The table below lists the longitudinal speed of sound, elastic constant C44 and Young's modulus of 17 crystals that contain iron, all calculated with SevenNet-l3i5 in SevenNet 0.13.0.

| crystal | structure | longitudinal speed of sound (km/s) | C44 (GPa) | Young's modulus (GPa) |
|---|---|---|---|---|
| Fe4Ni3 | I4mm | 5.52 | 115.1 | 190 |
| MnAlFe2 | Heusler | 6.20 | 119.0 | 173 |
| FeNi2Pt | P-6m2 | 4.53 | 73.4 | 173 |
| FeSi | P2_13 | 6.64 | 88.4 | 184 |
| Fe2Pd3Pt3 | P4mm | 4.69 | 80.3 | 188 |
| FeCo2Si6 | P-3m1 | 6.61 | 21.4 | 67 |
| VFeSb | half-Heusler | 5.62 | 14.4 | 86 |
| V6FeAu | Pm-3 | 5.33 | 55.7 | 139 |
| FeCo | CsCl type | 3.73 | 91.7 | 92 |
| Fe3Si | Pm-3n | 6.16 | 40.0 | 179 |
| BaHfFe2O6 | R3 | 5.05 | 32.8 | 123 |
| FeCo4Ni3 | P-6m2 | 5.67 | 65.5 | 197 |
| BaFe2AsP | I4mm | 4.47 | 35.4 | 94 |
| V6FePt | Pm-3 | 5.74 | 57.8 | 152 |
| TiVMnFe | P4mm | 5.86 | 24.4 | 105 |
| FePb2 | I4/mcm | 2.79 | 4.7 | 30 |
| LaYFe2O6 | P-3m1 | 6.33 | 75.6 | 130 |

Of the crystals in the table, FeCo4Ni3 has the highest Young's modulus, at 197 GPa, and FePb2 has the lowest Young's modulus, at 30 GPa. Crystals with a higher Young's modulus mostly have a higher elastic constant C44 as well. Not every pair fits. Fe3Si has a Young's modulus of 179 GPa and FeCo one of 92 GPa, so the Young's modulus of Fe3Si is higher, but the elastic constant C44 of Fe3Si is lower: 40.0 GPa, compared with 91.7 GPa for FeCo. FeCo4Ni3 and MnAlFe2 are another exception: FeCo4Ni3 has the higher Young's modulus (197 GPa against 173 GPa), yet its elastic constant C44 is lower, at 65.5 GPa compared with 119.0 GPa. The mean Young's modulus is 187 GPa for the 3 crystals that contain nickel and 124 GPa for those that do not.